Using UPET at the PET-OMAD-S level, we have calculated the elastic constant C33 and Poisson's ratio of 7 crystals of space group P3m1, and the table below sets them side by side. Only the mean atomic mass stands apart from the calculated values, because it is determined by the formula.

```
crystal,C33 (GPa),mean atomic mass (u),Poisson's ratio
MgCd2Se3,74.4,81.01,0.375
Si2Ge3Sn,125.8,65.46,0.285
Ge9Sn4C3,156.1,72.78,0.288
InB2SbP2,220.1,53.36,0.274
Hf2TiNb3N6,415.6,63.97,0.272
HfTi2TaN4,503.5,63.90,0.266
B3P2N,576.0,18.06,0.207
```

In most cases, a crystal with a higher elastic constant C33 has a lower Poisson's ratio, though this should be read as a tendency rather than a strict rule. The tendency does not hold for Ge9Sn4C3 and Si2Ge3Sn. With a higher elastic constant C33 (156.1 GPa against 125.8 GPa), Ge9Sn4C3 still has a higher Poisson's ratio (0.288 against 0.285). For the 3 crystals that contain nitrogen, the mean Poisson's ratio is 0.248, and for all the others it is 0.305.